Calculated distance to the site's neighbours and change in volume per atom for point defects in crystals that contain carbon

Here we compare distance to the site's neighbours and change in volume per atom for 8 point defects in crystals that contain carbon. The values come from calculations with PBEsol, run in the unnamed code.

| crystal | crystal structure | defect | mean distance to neighbours (Å) | change in volume (%) |
|---|---|---|---|---|
| Si7Ge4C3 | R3m | 25% P | 2.2697 | -3.74 |
| Ta5NbC3 | Cm | 20% V | 2.0651 | -3.32 |
| HfSi7C8 | Pm | 3.12% N | 1.9376 | -0.26 |
| HfTi3CN3 | R3m | Nb-doped, +4.5% biaxial strain in the (0001) plane, cell of 32 atoms | 2.2176 | 0.35 |
| Ta3Nb2VC3 | P3m1 | Sc-doped, cell of 36 atoms | 2.2418 | 0.39 |
| TiV3Al2C2 | P3m1 | Cd-doped, cell of 32 atoms | 2.8531 | 1.32 |
| TaWC | P3m1 | Si-doped, cell of 27 atoms | 2.3441 | 3.08 |
| Si3GeSn2C4 | R3m | As-doped, cell of 30 atoms | 2.4978 | 4.55 |

Distance to the site's neighbours and change in volume per atom tend to move together. Where the distance to the site's neighbours is larger, the change in volume per atom is mostly larger. Take Si7Ge4C3 with 25% P and HfSi7C8 with 3.12% N. Si7Ge4C3 with 25% P has the larger distance to the site's neighbours, 2.2697 Å against 1.9376 Å. But its change in volume per atom is smaller, -3.74 % against -0.26 %. Si7Ge4C3 with 25% P and Sc-doped Ta3Nb2VC3 have nearly the same distance to the site's neighbours, 2.2697 Å and 2.2418 Å. Their change in volume per atom differs clearly: -3.74 % against 0.39 %. Cd-doped TiV3Al2C2 has the largest distance to the site's neighbours in the table, at 2.8531 Å. HfSi7C8 with 3.12% N has the smallest distance to the site's neighbours, at 1.9376 Å.